For 8 crystals that contain phosphorus, the following table gives the density of states near the Fermi level and Fermi velocity as calculated with PW91 in GPAW. The crystal structures had been relaxed beforehand with PBE. The mean atomic mass is included for reference and follows from the formula alone.

```
crystal  structure  mean atomic mass (u)  DOS within 0.2 eV of the Fermi level (states/eV per atom)  mean Fermi velocity (×10⁵ m/s)
TaNbAsP       Imm2                  94.9                                                       0.15                            3.29
GaInSbP        R3m                  84.3                                                       0.16                            3.62
In2BiP         R3m                 117.4                                                       0.17                            3.55
Cd2PCl        R-3m                  72.8                                                       0.18                            4.89
SnP           I4mm                  74.8                                                       0.26                           13.04
AlFePN        P3m1                  32.0                                                       0.73                            2.66
MgRuP2         R3m                  46.8                                                       0.87                            3.35
Co2PCl       P-4m2                  46.1                                                       1.19                            1.61
```

- Looking down the density of states near the Fermi level column, the largest value belongs to Co2PCl (1.19 states/eV per atom) and the smallest to TaNbAsP (0.15 states/eV per atom).
- As a rule of thumb, the mean atomic mass tends to be lower where the density of states near the Fermi level is higher. There are exceptions.
- Not every crystal fits, though. In2BiP has a higher density of states near the Fermi level than TaNbAsP (0.17 states/eV per atom against 0.15 states/eV per atom), yet a higher mean atomic mass (117.4 u against 94.9 u).